Below are 13 crystals of space group Fmm2 with their minimum optical phonon frequency and transverse speed of sound. The values were calculated with PBEsol, using the unnamed plane-wave code. The mean atomic masses are taken from the formulas and were not calculated.

| crystal | min. optical phonon at Γ (cm⁻¹) | mean atomic mass (u) | transverse speed of sound (km/s) |
|---|---|---|---|
| TiZnCu2Se2S2 | 56.39 | 57.8 | 1.90 |
| Cs2PtH3F3 | 50.96 | 57.9 | 1.19 |
| CdCu2SiSe2S2 | 48.43 | 61.2 | 2.35 |
| MgAg2GeSe2S2 | 37.32 | 66.8 | 1.81 |
| Zr3MoSi2 | 130.64 | 71.0 | 3.90 |
| ZnAg2GeSe2S2 | 36.81 | 72.0 | 1.91 |
| ZnCu2PbSe2S2 | 57.99 | 77.7 | 1.92 |
| CdAg2GeSe2S2 | 27.73 | 77.9 | 1.73 |
| Ag2HgGeSe2S2 | 16.63 | 88.9 | 1.61 |
| Ga2Ag2TeSe3 | 32.82 | 90.0 | 1.73 |
| ZrTa3Si2 | 105.33 | 115.0 | 3.30 |
| Ta3MoSi2 | 116.00 | 115.8 | 3.01 |
| TaW3Mo | 75.29 | 165.7 | 2.75 |

Of the crystals in the table, Zr3MoSi2 has the highest minimum optical phonon frequency, 130.64 cm⁻¹, and Ag2HgGeSe2S2 the lowest minimum optical phonon frequency, 16.63 cm⁻¹. In most cases, the crystal with the higher minimum optical phonon frequency also has the higher transverse speed of sound. Cs2PtH3F3 and ZnAg2GeSe2S2 go against this. The minimum optical phonon frequency of Cs2PtH3F3 is higher (50.96 cm⁻¹ against 36.81 cm⁻¹), but its transverse speed of sound is lower (1.19 km/s against 1.91 km/s). The mean minimum optical phonon frequency is 107.31 cm⁻¹ for the 3 crystals that contain molybdenum and 47.04 cm⁻¹ for the remainder. The calculations do not establish that all of these crystals can be made. A few of them exist only on paper.